Listed below are the formation energy and band gap of 12 crystals that contain barium, as obtained from calculations at the PBE+D3 level with CP2K.

```
crystal            formation energy (eV/atom)  band gap (eV)
BaF2 (fluorite)                        −3.915           6.71
Ba2S3 (I4_1md)                         −1.783           1.44
BaNa3Sr2P3 (Amm2)                      −0.867           1.27
Ba2Al2HgO6 (R-3m)                      −2.188           1.02
Ba2Ga2HgO6 (R-3m)                      −1.755           0.68
BaGeO3 (R32)                           −1.821           0.62
BaCa2Sb2 (Cmc2_1)                      −1.082           0.31
Ba2HgBi2 (Ibam)                        −0.733           0.00
BaSb2 (P6/mmm)                         −0.672           0.00
BaAu2 (P6/mmm)                         −0.644           0.00
BaSnSO2 (P4/mmm)                       −1.591           0.00
BaSrHgBi2 (Ima2)                       −0.689           0.00
```

An inverse relation between formation energy and band gap is apparent. Crystals whose formation energy is higher generally have a smaller band gap, though not in every case. BaNa3Sr2P3 and BaGeO3 go against this tendency. BaNa3Sr2P3 has the higher formation energy of the two (−0.867 eV/atom against −1.821 eV/atom). Yet its band gap is larger: 1.27 eV against 0.62 eV. Ba2S3 and Ba2Al2HgO6 likewise do not follow the tendency. Ba2S3 shows the higher formation energy, −1.783 eV/atom compared with −2.188 eV/atom for Ba2Al2HgO6, but its band gap, 1.44 eV, is larger than the 1.02 eV of Ba2Al2HgO6.